Crystals of space group R3m that contain oxygen: density and volume per atom

The density and volume per atom given here for 9 crystals of space group R3m that contain oxygen are computed values. They come from CHGNet 0.3.0 calculations carried out with the chgnet package. The mean atomic mass is not a calculated result. It follows directly from the chemical formula.

| crystal | density (g/cm³) | volume per atom (Å³) | mean atomic mass (u) |
|---|---|---|---|
| KBrO3 | 2.98 | 18.6 | 33.40 |
| BiFeO3 | 7.77 | 13.4 | 62.56 |
| SrZrO3 | 5.06 | 14.9 | 45.37 |
| ZnCdO2 | 5.94 | 14.7 | 52.45 |
| MnBiO3 | 7.96 | 13.0 | 62.38 |
| Sc2O3 | 3.65 | 12.5 | 27.58 |
| MgCd2CoO4 | 5.31 | 14.5 | 46.51 |
| SrTiO3 | 4.93 | 12.4 | 36.70 |
| LaSbO3 | 4.77 | 21.5 | 61.73 |

In this table, density and mean atomic mass mostly rise together. A few crystals may depart from this. Compare SrZrO3 with LaSbO3. The density is 5.06 g/cm³ for SrZrO3 and 4.77 g/cm³ for LaSbO3. The mean atomic mass, however, is 45.37 u for SrZrO3 and 61.73 u for LaSbO3, so that of SrZrO3 is lower. The heavier atoms of LaSbO3 do not make it the denser crystal. Each atom takes up more room, with 21.5 Å³ against 14.9 Å³ for SrZrO3. This difference in volume fully accounts for the lower density of LaSbO3.